The 13 point defects in crystals that contain silicon in the table below are compared by their gap between filled and empty levels and maximum atomic spin moment. Every entry is a calculated value, obtained with PBEsol as implemented in the unnamed code.

| crystal | crystal structure | defect | gap between filled and empty levels (eV) | max. spin moment of an atom (μB) |
|---|---|---|---|---|
| CdCuAgSiTe4 | I-4 | V-doped, cell of 40 atoms | 0.10 | 1.25 |
| MgZnSi2O6 | R3 | 25% V | 0.04 | 0.77 |
| Si5GeN8 | R-3m | N interstitial, cell of 29 atoms | 0.41 | 0.28 |
| MgSiO3 | C2/c | Bi-doped, cell of 40 atoms | 0.27 | 0.26 |
| TiSiO4 | C2 | Bi-doped, cell of 36 atoms | 0.48 | 0.23 |
| Ca2SiO4 | I4/mmm | Sb-doped, cell of 35 atoms | 0.00 | 0.20 |
| Ti2Pt2SiGe | P-4m2 | Pt-on-Ge antisite, −0.75% biaxial strain in the (001) plane, cell of 48 atoms | 0.00 | 0.17 |
| SiC | R3m | 3.12% Li | 0.00 | 0.14 |
| RuSi | P2_13 | 12.5% Ir | 0.00 | 0.13 |
| LuScSi2O7 | C2 | Lu interstitial, cell of 34 atoms | 0.06 | 0.12 |
| ZnSiN2 | Pna2_1 | In-doped, cell of 32 atoms | 0.00 | 0.12 |
| SiGeSn2O8 | P2 | Al-doped, cell of 48 atoms | 0.00 | 0.09 |
| MgZnSiO4 | Imma | B-doped, cell of 56 atoms | 0.00 | 0.08 |

Crystals with a larger maximum atomic spin moment tend, on the whole, to have a larger gap between filled and empty levels as well. The tendency does not hold everywhere. For Sb-doped Ca2SiO4, the maximum atomic spin moment is 0.20 μB, above the 0.12 μB of the Lu interstitial in LuScSi2O7, but the gap between filled and empty levels of Sb-doped Ca2SiO4, 0.00 eV, is smaller than that of the Lu interstitial in LuScSi2O7, 0.06 eV. The spread in maximum atomic spin moment is bounded by B-doped MgZnSiO4, at 0.08 μB, and V-doped CdCuAgSiTe4, at 1.25 μB.